This page collects defect formation energy and density of states near the Fermi level for 13 point defects in crystals that contain gallium. All values come from PBEsol calculations in SIESTA 5.4.2.

```
crystal       crystal structure                                                                  defect  defect formation energy (eV)  DOS within 0.4 eV of the Fermi level (states/eV per atom)
TiGa3                    I4/mmm                                        H interstitial, cell of 37 atoms                           0.3                                                       0.34
Ga2InSbN2                  Imm2                                     Sb-on-In antisite, cell of 30 atoms                           0.5                                                       0.18
Al2Ga                      C2/m                                            Ga vacancy, cell of 35 atoms                           0.5                                                       0.39
Ga2InB2Sb5                  R3m                              Ga vacancy (site 2 of 2), cell of 29 atoms                           0.7                                                       0.23
GaIn2As2N                  P3m1                                     In-on-Ga antisite, cell of 24 atoms                           0.8                                                       0.10
YScTa2Ga4As4               C222                                            Ta vacancy, cell of 23 atoms                           1.9                                                       0.47
GaIn4Sb5                    R3m                              Sb vacancy (site 2 of 5), cell of 29 atoms                           2.1                                                       0.22
Mn6GaInC2                 Fm-3m                                            In vacancy, cell of 39 atoms                           2.6                                                       0.89
MnGa4                     Im-3m                                        C interstitial, cell of 31 atoms                           2.8                                                       0.34
Al2Ga2AsN3                   Pm                              Al vacancy (3-fold site), cell of 31 atoms                           2.8                                                       0.15
Ti2AlGa                    Cmmm  Ga vacancy, +0.75% biaxial strain in the (100) plane, cell of 31 atoms                           3.0                                                       0.86
SrAlGa                    P-6m2                                            Sr vacancy, cell of 23 atoms                           3.5                                                       0.56
AlGa4PN4                    R3m                               N vacancy (site 2 of 4), cell of 29 atoms                           3.8                                                       0.16
```

Of all crystals in the table, the In vacancy in Mn6GaInC2 has the highest density of states near the Fermi level (0.89 states/eV per atom) and the In-on-Ga antisite in GaIn2As2N the lowest (0.10 states/eV per atom). The defect formation energy does not follow the density of states near the Fermi level in any clear way here. A mean density of states near the Fermi level of 0.15 states/eV per atom holds for the 4 crystals that contain nitrogen, against 0.48 states/eV per atom for the remaining ones. The defect energies assume neutral defects and atoms exchanged with the pure elements.